The table below lists the maximum atomic spin moment, distance to the site's neighbours and density of states near the Fermi level of 6 point defects in crystals that contain nickel. All values were calculated with r2SCAN using GPAW.

| crystal | crystal structure | defect | max. spin moment of an atom (μB) | mean distance to neighbours (Å) | DOS within 0.4 eV of the Fermi level (states/eV per atom) |
|---|---|---|---|---|---|
| Mn2Ni5Pt | P4/mmm | 20% Cu | 3.667 | 2.55 | 0.588 |
| Fe6CoNi2Pd | P4mm | 16.7% Ga | 3.114 | 2.78 | 0.638 |
| Fe2Co3Ni3 | P-4m2 | 16.7% Li | 3.003 | 2.51 | 0.680 |
| AlNi | P3m1 | 16.7% Fe | 2.812 | 2.63 | 0.576 |
| Li2InNi | F-43m | 25% Co | 1.714 | 2.71 | 0.491 |
| NiCu9 | P-6m2 | 11.1% Ag | 0.387 | 2.68 | 0.427 |

The maximum atomic spin moment of Mn2Ni5Pt with 20% Cu, 3.667 μB, is the largest in the table, while that of NiCu9 with 11.1% Ag, 0.387 μB, is the smallest. There is a tendency in the table for the maximum atomic spin moment to be larger where the density of states near the Fermi level is higher. The tendency is not without exceptions. Compare Fe2Co3Ni3 with 16.7% Li with Mn2Ni5Pt with 20% Cu: the density of states near the Fermi level of Fe2Co3Ni3 with 16.7% Li, 0.680 states/eV per atom, is higher than the 0.588 states/eV per atom of Mn2Ni5Pt with 20% Cu, and yet the maximum atomic spin moment of Fe2Co3Ni3 with 16.7% Li, 3.003 μB, is smaller than that of Mn2Ni5Pt with 20% Cu, 3.667 μB.